### Crystals that contain oxygen: formation energy, band gap, density and volume per atom

For 10 crystals that contain oxygen I computed the formation energy, band gap, density and volume per atom with r2SCAN+rVV10 in VASP 6.6.1, and the results are collected in the table below.

| crystal | formation energy (eV/atom) | band gap (eV) | density (g/cm³) | volume per atom (Å³) |
|---|---|---|---|---|
| ZnCdO2 (P4/mmm) | -1.20 | 0.00 | 7.3 | 11.9 |
| ZrNbGe2O8 (I-4m2) | -2.47 | 0.00 | 5.4 | 11.7 |
| Cu7AgO4 (P2/m) | -0.48 | 0.72 | 6.4 | 13.3 |
| Si3SnO6 (R-3) | -1.87 | 1.35 | 3.9 | 12.8 |
| Sn3O4 (P2_1/c) | -1.68 | 2.04 | 6.2 | 16.1 |
| GeO (Cmce) | -1.08 | 2.07 | 5.0 | 14.6 |
| KNaTa2O6 (Amm2) | -2.98 | 2.68 | 6.9 | 12.5 |
| SO2 (Aea2) | -1.15 | 2.78 | 2.1 | 16.5 |
| GeSnO3 (R-3) | -1.58 | 2.98 | 5.2 | 15.2 |
| SrO (rock salt) | -3.07 | 3.70 | 5.0 | 17.1 |

As a rough rule in this table, the volume per atom is larger for crystals whose band gap is larger, although not every pair follows it. One pair that goes against the trend is KNaTa2O6 and Cu7AgO4. The band gap is 2.68 eV for KNaTa2O6 and 0.72 eV for Cu7AgO4, while the volume per atom is 12.5 Å³ and 13.3 Å³, so the volume per atom of KNaTa2O6 is smaller despite its larger band gap. The volume per atom spans from 11.7 Å³ for ZrNbGe2O8 up to 17.1 Å³ for SrO.